For 8 crystals that contain sodium I calculated the shear modulus, longitudinal speed of sound and minimum direct gap with PBEsol, using VASP. The results are in the table below.

```
crystal            shear modulus (GPa)  longitudinal speed of sound (km/s)  minimum direct gap (eV)
Ba2NaBrO6 (Fm-3m)                52.21                               5.249                    0.820
NaZnP (P4/nmm)                   29.01                               4.943                    0.852
NaHfCuN2 (P-4m2)                 39.29                               4.456                    0.872
Na2MgSnSe3S (Cm)                  5.78                               3.419                    1.130
Na2CdSe2 (Ibam)                   9.55                               3.027                    1.264
NaGaSe2 (I-42d)                   8.82                               3.182                    1.737
Na2CuPS4 (I-4)                    9.78                               4.239                    2.178
NaC (I4_1/acd)                   15.69                               5.609                    3.396
```

Crystals with a higher shear modulus mostly have a higher longitudinal speed of sound as well, though not in every case. One exception is NaHfCuN2: its shear modulus is higher than that of NaC (39.29 GPa against 15.69 GPa), yet its longitudinal speed of sound is lower (4.456 km/s against 5.609 km/s). Of the entries, 3 contain selenium. Their mean longitudinal speed of sound is 3.209 km/s, while the other crystals come to 4.899 km/s. Of all entries, NaC has the highest longitudinal speed of sound, at 5.609 km/s, and Na2CdSe2 has the lowest, at 3.027 km/s.